For 11 crystals that contain scandium, we calculated the Debye temperature and refractive index with PBE in Quantum ESPRESSO, and the results are collected below.

```
crystal      structure  elastic Debye temperature (K)  long-wavelength refractive index
ScAl5N6             R3                            804                             2.239
Sc2AlGaN4           Cm                            765                             2.947
Sc2InN3          P-3m1                            647                             3.083
ScInN2            Pmmn                            580                             3.062
ScGaInN3          P3m1                            550                             3.107
ScF3         ReO3 type                            524                             1.489
ScN        zinc blende                            505                             2.572
ScInN2            P3m1                            414                             2.632
NaLiSc2F8         P2/m                            359                             1.556
ScAlP2            P3m1                            321                             2.965
Sc2CdS4            I-4                            199                             2.270
```

The table shows no clear relationship between the Debye temperature and the refractive index.